### Band gap and ionisation energy in a set of films with (11-20) faces

Calculations with HSE03 in VASP provide the band gap and ionisation energy of 13 films with (11-20) faces, which are given in the table below. The geometries entering these calculations come from an earlier relaxation with PBEsol.

```
crystal           crystal structure                    film  band gap (eV)  ionisation energy (eV)
In2CS(11-20)                   P3m1                   5.7 Å          0.699                   4.976
Si2Ge(11-20)                   P3m1         7.8 Å, H-capped          1.692                   4.977
NaCrS2(11-20)                 P-3m1                   7.0 Å          1.238                   5.107
GaInSb2(11-20)                 P3m1                   4.5 Å          1.721                   5.351
Tl3IBr2(11-20)                P-6m2                   9.1 Å          2.861                   5.451
CdPbSeS(11-20)                  R3m                   6.1 Å          2.565                   5.530
Al2AsP(11-20)                   R3m                   5.9 Å          0.750                   5.791
Al4GaP5(11-20)                  R3m                   5.8 Å          0.884                   5.944
Zn2TeS(11-20)                  P3m1                   6.1 Å          2.821                   6.036
Cd2TeS(11-20)                     –  8 Å, Te at the surface          2.577                   6.094
Be3CdSeS3(11-20)                R3m                   7.2 Å          3.053                   6.112
Zn3BeSeS3(11-20)               P3m1                   9.4 Å          3.435                   6.284
LiAlS2(11-20)                  P3m1                   7.5 Å          3.514                   6.731
```

LiAlS2(11-20) shows the highest ionisation energy in the table (6.731 eV), while the lowest belongs to In2CS(11-20) (4.976 eV). On the whole, the crystals with the higher ionisation energy are also those with the larger band gap. Compare Al2AsP(11-20) with Si2Ge(11-20). The ionisation energy is higher for Al2AsP(11-20) (5.791 eV, against 4.977 eV), while the band gap of Al2AsP(11-20) is smaller (0.750 eV, against 1.692 eV). A mean ionisation energy of 6.155 eV is found for the 3 crystals that contain aluminium, compared with 5.592 eV for the rest.